# Volume per atom and density of crystals that contain chromium

Listed below are 11 crystals that contain chromium together with their volume per atom and density. These values were obtained from calculations with MS2 performed in VASP. Unlike the other columns, the mean atomic mass was derived from the formula of each crystal rather than calculated.

```
crystal           structure  volume per atom (Å³)  mean atomic mass (u)  density (g/cm³)
Sr2CrN3                 P-1                  15.6                 44.88             4.78
Cr2AlC             P6_3/mmc                  10.8                 35.75             5.48
Cr3Se4                 C2/m                  19.6                 67.41             5.71
Cr3B4                  Immm                   7.8                 28.46             6.05
CrGa4                 Im-3m                  17.0                 66.18             6.46
BaCrO3     cubic perovskite                  11.9                 47.46             6.61
CrN                 WC type                   7.9                 33.00             6.93
NbCrN2                P-6m2                   9.6                 43.23             7.51
CrAlMo4N6                R3                   9.4                 45.57             8.01
CrMo2N3                 R32                   9.4                 47.65             8.44
CrIr3            Cu3Au type                  13.5                157.16            19.37
```

The volume per atom ranged from 7.8 Å³ for Cr3B4 to 19.6 Å³ for Cr3Se4. Crystals with a larger volume per atom generally also had a higher mean atomic mass. This did not hold for Sr2CrN3 and CrMo2N3. The volume per atom of Sr2CrN3, 15.6 Å³, exceeded that of CrMo2N3, 9.4 Å³, but the mean atomic mass of Sr2CrN3 was lower, at 44.88 u against 47.65 u.